**Computed band gap and elastic constant C12 of selected crystals that contain oxygen**

The table lists the band gap and elastic constant C12 of 17 crystals that contain oxygen, calculated with r2SCAN+rVV10 in VASP 6.6.1.

```
crystal            band gap (eV)  C12 (GPa)
BPO4 (I-4)                 8.256      −37.1
BAsO4 (I-4)                5.323      −11.6
HgO (P3_221)               1.346       32.3
MgH2O2 (P-3m1)             5.276       51.9
In2O (Pn-3m)               0.000       53.8
MnH2O2 (P-3m1)             1.188       60.9
InAgO (P4/mmm)             0.000       86.3
InAuO2 (R-3m)              0.242       88.1
ZrO2 (fluorite)            3.874      111.1
SrTi2PbO6 (Fm-3m)          2.336      120.2
PbAs2O6 (P-31m)            2.907      122.0
Cu2O (Pn-3m)               0.780      125.5
ZrSiO4 (I-4m2)             3.776      132.8
ZnO (rock salt)            1.521      155.8
SnO2 (Pa-3)                1.610      159.9
NiAs2O6 (P-31m)            2.623      172.4
WO2 (P6_3/mmc)             1.177      192.2
```

The elastic constant C12 is highest for WO2 (192.2 GPa) and lowest for BPO4 (−37.1 GPa). The values show no clear connection between band gap and elastic constant C12. Although MnH2O2 and WO2 are close in band gap, at 1.188 eV and 1.177 eV, their elastic constant C12 values of 60.9 GPa and 192.2 GPa are clearly different.